Table of minimum direct gap, effective hole mass and effective electron mass for crystals of four elements

The table lists the minimum direct gap, effective hole mass and effective electron mass of 15 crystals of four elements, calculated with revTPSS in VASP. Prior to these calculations, the structures were relaxed with r2SCAN.

```
crystal,structure,minimum direct gap (eV),hole mass (mₑ),electron mass (mₑ)
MgCdC2S6,R-3,1.478,1.12,0.515
ScAlIn2N4,C2/m,1.831,0.46,0.170
Li2TaBiO6,R3,2.018,2.07,0.721
Sr3HfSnO7,I4mm,3.604,1.32,0.410
GaSnBO4,Pnma,3.195,1.78,0.688
La2ScAlSe6,Fm-3m,0.834,0.40,0.436
Zn2Cd4Se3S3,P3m1,0.922,0.33,0.114
Sr2HfPbO6,Fm-3m,2.757,1.22,0.311
WSi2GeO8,P3m1,2.597,2.21,1.690
Ba3Nb2SnO9,P6_3/mmc,2.044,0.87,1.118
NaLaSi2O6,P4/mmm,4.203,1.13,0.361
Cs2SnPbBr6,Fm-3m,1.140,0.11,0.181
Sr3ZrHfO7,I4mm,3.633,1.35,0.523
Si2GePbO8,P3,2.184,3.02,0.838
ZnSn2PbO6,R3,1.980,1.71,0.437
```

Of the crystals in the table, Si2GePbO8 had the largest effective hole mass (3.02 mₑ) and Cs2SnPbBr6 the smallest effective hole mass (0.11 mₑ). When the crystals were compared pairwise, the one with the larger effective hole mass usually also had the larger effective electron mass. Compared with Ba3Nb2SnO9, ZnSn2PbO6 had a larger effective hole mass (1.71 mₑ against 0.87 mₑ) but a smaller effective electron mass (0.437 mₑ against 1.118 mₑ), contrary to the trend. Sr3HfSnO7 and MgCdC2S6 were also an exception: Sr3HfSnO7 had the larger effective hole mass (1.32 mₑ against 1.12 mₑ), yet its effective electron mass was smaller than that of MgCdC2S6 (0.410 mₑ against 0.515 mₑ).